The mean nearest-neighbour distance, shear modulus and bulk modulus of crystals of space group P-4m2 from calculation

For 14 crystals of space group P-4m2, the mean nearest-neighbour distance, shear modulus and bulk modulus were computed with UPET 0.3.1 using PET-MAD-S 1.6. The values are collected in the table below.

| crystal | mean nearest-neighbour distance (Å) | shear modulus (GPa) | bulk modulus (GPa) |
|---|---|---|---|
| SiGeC6 | 1.70 | 251.4 | 284.1 |
| ScAlN2 | 1.97 | 68.4 | 167.0 |
| ScInN2 | 2.12 | 49.2 | 135.3 |
| NaCuSnN2 | 2.23 | 24.6 | 70.5 |
| SiGe3 | 2.42 | 41.8 | 70.6 |
| InCuSe2 | 2.47 | 21.2 | 58.8 |
| SiGe2Sn | 2.49 | 33.6 | 62.0 |
| NbV5Sn2 | 2.54 | 47.5 | 152.3 |
| CdPbAs2 | 2.66 | 18.6 | 50.1 |
| Cd2TeSe | 2.72 | 13.6 | 41.8 |
| In3AgSb2Te2 | 2.81 | 14.8 | 42.3 |
| RbSrInP2 | 2.98 | 8.8 | 20.3 |
| KNa3Al2In2 | 3.14 | 14.6 | 26.8 |
| Ca2Ga3Pb3 | 3.24 | 9.5 | 40.7 |

Broadly speaking, shear modulus and mean nearest-neighbour distance move in opposite directions: the crystals whose shear modulus is higher mostly show a smaller mean nearest-neighbour distance. Counter to this trend, the shear modulus of NbV5Sn2 (47.5 GPa) is higher than that of NaCuSnN2 (24.6 GPa), and yet the mean nearest-neighbour distance of NbV5Sn2 (2.54 Å) is larger than that of NaCuSnN2 (2.23 Å). Of the crystals listed, Ca2Ga3Pb3 has the largest mean nearest-neighbour distance, at 3.24 Å, and SiGeC6 the smallest, at 1.70 Å.